### Crystals of space group P3m1, with calculated band gaps

The band gaps listed here for 13 crystals of space group P3m1 are calculated values. We obtained them with TASK in GPAW. The atomic positions and cell shapes were taken from a prior relaxation with PBEsol. The mean atomic mass is included for reference. It follows from the formula and involves no calculation of the crystal.

```
crystal    band gap (eV)  mean atomic mass (u)
AlGa5Sb6            0.89                    92
Si5Ge4Sn3           0.00                    66
Al2GaAs2P           2.28                    51
Al7InN8             2.30                    26
InAlN2              1.92                    42
Be2CdHgS4           2.02                    57
In2SbAs             0.00                   107
Zn2TeSe             1.88                    84
LuGaO3              2.25                    59
Al5GaN6             4.95                    24
AlGa5N6             3.42                    38
GePb2Se3            0.63                   121
GaAlP2              2.38                    40
```

The mean band gap is 3.15 eV among the 4 crystals that contain nitrogen and 1.37 eV among the others. Across the table, a higher mean atomic mass tends to go with a smaller band gap. AlGa5Sb6 and Si5Ge4Sn3 go against this tendency. AlGa5Sb6 has the higher mean atomic mass of the two (92 u against 66 u), yet its band gap (0.89 eV) is larger than that of Si5Ge4Sn3 (0.00 eV).